Calculated volumes per atom of crystals that contain iron

Below are 10 crystals that contain iron. Their volumes per atom were calculated using PBE+D3(BJ) as implemented in VASP. The mean atomic mass is not a calculated result but follows from the formula.

```
crystal           mean atomic mass (u)  volume per atom (Å³)
FeI2 (CdI2 type)                103.21                  30.3
FePt (P4/mmm)                   125.46                  13.6
FeS2 (Pnnm)                      39.99                  13.2
TiFe (CsCl type)                 51.86                  12.4
FeSi2 (P4/mmm)                   37.34                  12.1
AlFe (CsCl type)                 41.41                  11.4
FeCo (CsCl type)                 57.39                  11.2
FeSi (P2_13)                     41.97                  10.7
FeO (rock salt)                  35.92                   9.8
Fe2O3 (R-3c)                     31.94                   8.7
```

At the top end, FeI2 reaches a volume per atom of 30.3 Å³, and at the bottom end Fe2O3 has 8.7 Å³. The mean atomic mass generally follows the volume per atom: where one is larger, the other is usually higher. Not every pair fits. FeS2 has a volume per atom of 13.2 Å³ and FeCo one of 11.2 Å³, yet the mean atomic mass of FeS2 (39.99 u) is lower than that of FeCo (57.39 u). FeSi2 and FeSi are a further exception: FeSi2 has the larger volume per atom (12.1 Å³ against 10.7 Å³), yet its mean atomic mass is lower (37.34 u against 41.97 u).